## Results for point defects in crystals that contain caesium: gap between filled and empty levels and maximum atomic spin moment

We calculated the gap between filled and empty levels and maximum atomic spin moment of 6 point defects in crystals that contain caesium with PBEsol. The runs were done in SIESTA. The table below collects the results. The geometries come from an earlier relaxation with r2SCAN.

| crystal | crystal structure | defect | gap between filled and empty levels (eV) | max. spin moment of an atom (μB) |
|---|---|---|---|---|
| Cs2SnSe3 | C2/m | 8.33% Sr | 0.08 | 0.19 |
| CsGaS2 | C2/c | Ga vacancy, cell of 31 atoms | 0.35 | 0.46 |
| Cs2SiF6 | Fm-3m | Cu interstitial, cell of 37 atoms | 0.66 | 0.57 |
| Cs2ZrI6 | Fm-3m | Ta-doped, cell of 36 atoms | 0.00 | 0.81 |
| CsRbNi2Cl6 | P-6m2 | F interstitial, cell of 31 atoms | 0.07 | 1.41 |
| Cs2MnTe2 | C2/c | Ag-doped, cell of 30 atoms | 0.00 | 4.30 |

We observe an inverse trend between the maximum atomic spin moment and the gap between filled and empty levels. Exceptions may occur. The Cu interstitial in Cs2SiF6 and Cs2SnSe3 with 8.33% Sr run against this trend. The Cu interstitial in Cs2SiF6 has the larger maximum atomic spin moment (0.57 μB against 0.19 μB). Yet its gap between filled and empty levels is larger (0.66 eV against 0.08 eV). The maximum atomic spin moment spans from 0.19 μB for Cs2SnSe3 with 8.33% Sr to 4.30 μB for Ag-doped Cs2MnTe2.